Calculated work function, density of states near the Fermi level and maximum atomic spin moment for films that contain palladium

For 14 films that contain palladium I calculated the work function, density of states near the Fermi level and maximum atomic spin moment with r2SCAN, using VASP, and collected the results in the table below. The crystal structures were relaxed beforehand with PBEsol, not with the method used for these values.

| crystal | crystal structure | film | work function (eV) | DOS within 0.2 eV of the Fermi level (states/eV per atom) | max. spin moment of an atom (μB) |
|---|---|---|---|---|---|
| MnPd(110) | CsCl type | 17.4 Å | 4.471 | 0.433 | 4.2 |
| MnFeNiPd(110) | P4mm | 7.6 Å | 4.439 | 0.546 | 4.2 |
| MnPdGe(10-10) | P-62m | 16.3 Å | 4.482 | 0.355 | 3.9 |
| Mn2CoPd(110) | P4/mmm | 4.1 Å | 4.390 | 0.603 | 3.9 |
| FePd3(111) | Cu3Au type | 4.4 Å | 4.971 | 0.906 | 3.5 |
| FeNi2Pd2Pt(100) | C2 | 4.3 Å | 5.009 | 0.805 | 3.4 |
| FePd(110) | P4/mmm | 9.4 Å | 4.510 | 0.678 | 3.3 |
| Co3Pd2Ir(100) | – | 8 Å, Ir at the surface | 4.526 | 0.830 | 2.2 |
| CoNiPd2(110) | Pmmm | 8.5 Å | 4.806 | 0.944 | 2.2 |
| CoPd(001) | C2/m | 13.1 Å | 4.493 | 0.793 | 2.2 |
| Co3Pd(100) | Imm2 | 7.7 Å | 4.355 | 0.733 | 2.1 |
| NiPd3(001) | C2/c | 4.4 Å | 5.071 | 0.782 | 1.2 |
| Ni2Pd(100) | Immm | 6.5 Å | 4.384 | 1.134 | 1.0 |
| NiPd(001) | – | 9 Å, Pd at the surface | 4.700 | 0.865 | 1.0 |

Looking down the columns, crystals with a higher density of states near the Fermi level usually show a smaller maximum atomic spin moment. Compare FePd3(111) with Co3Pd(100). Although FePd3(111) has the higher density of states near the Fermi level, 0.906 states/eV per atom against 0.733 states/eV per atom, its maximum atomic spin moment of 3.5 μB is larger than that of Co3Pd(100), 2.1 μB. The 4 crystals that contain manganese have a mean maximum atomic spin moment of 4.0 μB, and the rest have a mean of 2.2 μB.